### Crystals of space group R3m that contain sulfur compared by mean nearest-neighbour distance and density

The following table gives calculated mean nearest-neighbour distance and density for 14 crystals of space group R3m that contain sulfur. The calculations used PET-OMat-S+D3(BJ) and were carried out in UPET 0.3.1. Do not count the mean atomic mass among the computed results. It is fixed by the formula.

```
crystal,mean nearest-neighbour distance (Å),density (g/cm³),mean atomic mass (u)
Hg5TeSe2S2,2.6284,7.712,135
Tl8Te2SeC4S,2.4164,8.454,128
Cd3HgTe3S,2.6655,6.159,119
BiSb3Te3S3,2.8441,6.197,105
YBiSe2S,2.7826,6.029,98
GaSbTe2S,2.7731,6.079,96
Cd5TeSe2S2,2.6093,5.335,91
GaInSeS,2.5107,4.848,74
Zn5TeSe2S2,2.4043,5.011,68
MgZn4Se4S,2.4257,4.655,63
Zn3Cd2SeS4,2.4039,4.674,63
GaInS2,2.4458,4.359,62
Zn4SeS3,2.3411,4.480,55
Al4TeSe2S,2.4719,3.536,53
```

The table shows a positive tendency between mean atomic mass and density. A higher mean atomic mass mostly comes with a higher density. Hg5TeSe2S2 and Tl8Te2SeC4S go against this tendency. The mean atomic mass of Hg5TeSe2S2 (135 u) is higher than that of Tl8Te2SeC4S (128 u), yet its density (7.712 g/cm³) is lower than the density of Tl8Te2SeC4S (8.454 g/cm³).

The heavier atoms of Hg5TeSe2S2 would by themselves raise its density relative to Tl8Te2SeC4S. This is outweighed by the room they take up: 29.1 Å³ per atom for Hg5TeSe2S2, 25.2 Å³ for Tl8Te2SeC4S. That is why Hg5TeSe2S2 ends up less dense. Take Zn5TeSe2S2 5.011 g/cm³, Cd5TeSe2S2 5.335 g/cm³, Hg5TeSe2S2 7.712 g/cm³. Here one element steps down its group each time, and the density goes up every time. The calculations cover structures regardless of whether they can be made. Some of these crystals exist only on paper.